I calculated the minimum direct gaps of 7 crystals that contain aluminium with HLE17 in VASP, and the table below lists the results. The crystal structures had been relaxed with r2SCAN before these calculations. Unlike the other columns, the mean atomic mass is not computed but read off the formula.

```
crystal                mean atomic mass (u)  minimum direct gap (eV)
AlN (R3m)                              20.5                    4.795
AlP (zinc blende)                      29.0                    3.916
Al2GaBiAs2 (I-4m2)                     80.4                    0.376
Al2PN (Pmc2_1)                         24.7                    1.427
TaAlPt (half-Heusler)                 134.3                    0.198
Al3GaInSb5 (R3m)                       87.4                    0.246
Al4C3 (R-3m)                           20.6                    2.690
```

The minimum direct gap runs from 0.198 eV for TaAlPt up to 4.795 eV for AlN. As a rough rule, a higher mean atomic mass comes with a smaller minimum direct gap in these crystals. AlP and Al2PN do not fit the trend: mean atomic mass 29.0 u against 24.7 u, yet minimum direct gap 3.916 eV against 1.427 eV, so the minimum direct gap of AlP is larger. For AlN and Al4C3 the mean atomic mass is almost the same (20.5 u, 20.6 u). The minimum direct gap is not: 4.795 eV for AlN, 2.690 eV for Al4C3.